**Distance to the site's neighbours, change in volume per atom and maximum gap near the Fermi level for a set of point defects in crystals that contain silicon**

This entry covers 18 point defects in crystals that contain silicon. Their distance to the site's neighbours, change in volume per atom and maximum gap near the Fermi level were calculated with HSE06, using the unnamed code.

| crystal | crystal structure | defect | mean distance to neighbours (Å) | change in volume (%) | max. gap near the Fermi level (eV) |
|---|---|---|---|---|---|
| CdCu2SiS4 | Pmn2_1 | Ge-doped, cell of 32 atoms | 2.23 | 0.87 | 2.16 |
| MgCu2SiS4 | Pmn2_1 | Sb-doped, cell of 32 atoms | 2.49 | 3.26 | 1.29 |
| Si2N2O | Cmc2_1 | Pd-doped, cell of 60 atoms | 1.95 | 0.67 | 3.47 |
| CdSiP2 | I-42d | 25% Zn | 2.44 | −2.50 | 2.01 |
| Si3N4 | P6_3/m | Pd-doped, cell of 42 atoms | 1.97 | 1.51 | 2.87 |
| ZnSiO3 | R-3 | 12.5% Sn | 2.02 | 3.64 | 5.33 |
| BaSi2 | Pnma | Fe-doped, cell of 48 atoms | 2.54 | 0.06 | 0.65 |
| Ag2HgSiS4 | I-42m | Ga-doped, cell of 32 atoms | 2.51 | −0.47 | 0.59 |
| ZrSiO4 | I4_1/amd | Ge-doped, cell of 36 atoms | 1.72 | 1.29 | 6.46 |
| SiO2 | Ibam | 4.17% Se | 2.22 | 4.79 | 5.44 |
| ZnSiP2 | I-42d | 25% Sn | 2.47 | 4.67 | 2.00 |
| Y2Si2O7 | C2/m | 25% Sc | 2.14 | −3.26 | 6.68 |
| ZnAg2SiS4 | Pc | O-doped, cell of 32 atoms | 2.32 | −1.32 | 2.89 |
| WSi2 | P6_222 | 5.56% Sn | 2.70 | 2.62 | 0.33 |
| CaSiO3 | cubic perovskite | H-doped, cell of 40 atoms | 1.84 | 1.33 | 4.03 |
| MgSiN2 | Pna2_1 | F-doped, cell of 32 atoms | 1.87 | 1.30 | 3.90 |
| SiC | P3m1 | O-doped, cell of 70 atoms | 2.05 | 0.14 | 2.13 |
| SiN2 | Pa-3 | Cl-doped, cell of 48 atoms | 2.07 | 2.30 | 2.86 |

The largest change in volume per atom here is 4.79 %, for SiO2 with 4.17% Se. The smallest is −3.26 %, for Y2Si2O7 with 25% Sc. The change in volume per atom and the distance to the site's neighbours show no clear relation in this table.